Table of band gaps for crystals of space group Pmn2_1 that contain sulfur

We calculate the band gaps of 9 crystals of space group Pmn2_1 that contain sulfur. We use HSE06 and run the calculations in VASP 6.6.1. The table below shows the results. We take the structures as relaxed with r2SCAN. Mean atomic mass is a property of the formula. It is not an output of the calculations.

```
crystal       band gap (eV)  mean atomic mass (u)
Li2ZnSiS4               4.1                 29.45
LaLu2ScS6               3.0                 72.62
ZnCu2SiS4               2.7                 43.60
ZnAg2SiS4               2.6                 54.68
ZnAu2SiS4               2.5                 76.96
Cu2HgSiS4               1.7                 60.50
ZnCu2GeSe2S2            1.5                 60.90
AlCuS2                  1.3                 38.66
Cu2ZnSnS4               1.3                 54.93
```

The mean atomic mass neither rises nor falls in any clear way with the band gap here. The 5 crystals that contain copper have a mean band gap of 1.7 eV. The others have a mean of 3.0 eV. Follow one element down its group: ZnCu2SiS4 2.7 eV, ZnAg2SiS4 2.6 eV, ZnAu2SiS4 2.5 eV. The band gap falls at each step.